A table of 8 elemental crystals is given below, with the entropy at 298 K, minimum optical phonon frequency and transverse speed of sound of each. These quantities were computed with r2SCAN, and VASP 6.6.1 was used for the calculations.

| crystal | structure | entropy at 298 K (J/(K·mol of atoms)) | min. optical phonon at Γ (cm⁻¹) | transverse speed of sound (km/s) |
|---|---|---|---|---|
| Si | Cmcm | 20 | 59.3 | 4.95 |
| Os | hcp | 32 | 166.9 | 3.51 |
| Rh | P6_3/mmc | 32 | 90.6 | 3.39 |
| Ge | P4_2/mnm | 32 | 53.0 | 2.87 |
| Nb | Fd-3m | 34 | 125.3 | 2.43 |
| Sn | Cmcm | 44 | 17.5 | 1.98 |
| Pd | P6_3/mmc | 38 | 49.4 | 1.47 |
| Te | R-3 | 50 | 60.8 | 1.34 |

In general, the entropy at 298 K tends to be lower where the transverse speed of sound is higher. This is a tendency, not a strict rule. The trend does not hold everywhere. Compared with Pd, Sn has a higher transverse speed of sound (1.98 km/s against 1.47 km/s), but its entropy at 298 K is higher (44 J/(K·mol of atoms) against 38 J/(K·mol of atoms)). The transverse speed of sound ranges from 1.34 km/s for Te to 4.95 km/s for Si.